## Computed values: minimum direct gaps of crystals of three elements

In this example, Quantum ESPRESSO and vdW-DF3-opt1 were used to calculate the minimum direct gaps for 12 crystals of three elements, and the results are collected in the table below. One detail to keep in mind is that the crystal structures were relaxed with r2SCAN before these calculations were made. The mean atomic mass in the table is not a calculated result. It follows directly from the chemical formula.

```
crystal	structure	minimum direct gap (eV)	mean atomic mass (u)
NbInO4	C2/m	3.8	45.3
ZnSnP2	I-42d	0.7	61.5
MgZnS2	R3m	2.3	38.5
ZrHf3O8	P2/m	3.8	62.9
CaWO4	I4_1/a	4.1	48.0
Hf3N2O3	Cmcm	3.5	76.4
MgZnTe2	R3m	1.2	86.2
Be2SeS	I-42d	2.8	32.3
InAlN2	Pmn2_1	1.1	42.5
Ti3N2O3	Cmcm	1.6	27.5
MgZnSe2	R3m	1.5	61.9
NbGaO4	C2/m	3.8	37.8
```

Among these crystals, CaWO4 has the largest minimum direct gap (4.1 eV). The smallest value, 0.7 eV, is found for ZnSnP2. It is worth checking whether minimum direct gap and mean atomic mass are related. For these crystals, no clear link can be seen. On average, the minimum direct gap is 3.4 eV for the 6 crystals that contain oxygen and 1.6 eV for the remaining ones. A clear trend appears in MgZnS2 2.3 eV, MgZnSe2 1.5 eV, MgZnTe2 1.2 eV. Going down the group for the one element that changes, the minimum direct gap goes down at every step.